The table lists the calculated formation energy, density of states near the Fermi level, volume per atom and density of 14 crystals that contain thorium, obtained with PBEsol in VASP.

| crystal | structure | formation energy (eV/atom) | DOS within 0.2 eV of the Fermi level (states/eV per atom) | volume per atom (Å³) | density (g/cm³) |
|---|---|---|---|---|---|
| ThIr2 | cubic Laves | -0.810 | 0.96 | 18.5 | 18.49 |
| ThRh2 | cubic Laves | -0.753 | 0.92 | 18.0 | 13.49 |
| ThRh3 | Cu3Au type | -0.680 | 0.85 | 16.9 | 13.32 |
| ThCo2 | cubic Laves | -0.242 | 1.17 | 15.0 | 12.90 |
| ThPb | I4_1/amd | -0.284 | 0.97 | 29.4 | 12.39 |
| Th2Pd | I4/mcm | -0.508 | 1.09 | 25.6 | 12.36 |
| ThFe2 | cubic Laves | -0.063 | 1.35 | 15.9 | 12.00 |
| Th2Cu | I4/mcm | -0.093 | 1.10 | 24.5 | 11.93 |
| Th2Ge | I4/mcm | -0.614 | 0.71 | 26.8 | 11.09 |
| Th2BiIO2 | P4mm | -2.444 | 0.08 | 22.0 | 10.48 |
| ThGa | CsCl type | -0.372 | 1.27 | 24.3 | 10.30 |
| ThGa | R-3m | -0.226 | 0.79 | 26.5 | 9.46 |
| ThAsSe | P4/nmm | -1.468 | 0.37 | 23.4 | 9.12 |
| ThAl2 | P6/mmm | -0.429 | 0.24 | 22.8 | 6.94 |

The density of states near the Fermi level ranges from 0.08 states/eV per atom for Th2BiIO2 to 1.35 states/eV per atom for ThFe2. A higher density of states near the Fermi level tends to go with a higher formation energy.

Although the density of states near the Fermi level of ThIr2 is higher than that of ThAl2 (0.96 states/eV per atom against 0.24 states/eV per atom), its formation energy is lower (-0.810 eV/atom against -0.429 eV/atom). Along ThCo2 1.17 states/eV per atom, ThRh2 0.92 states/eV per atom, ThIr2 0.96 states/eV per atom, with one element descending its group, the density of states near the Fermi level shows no uniform trend.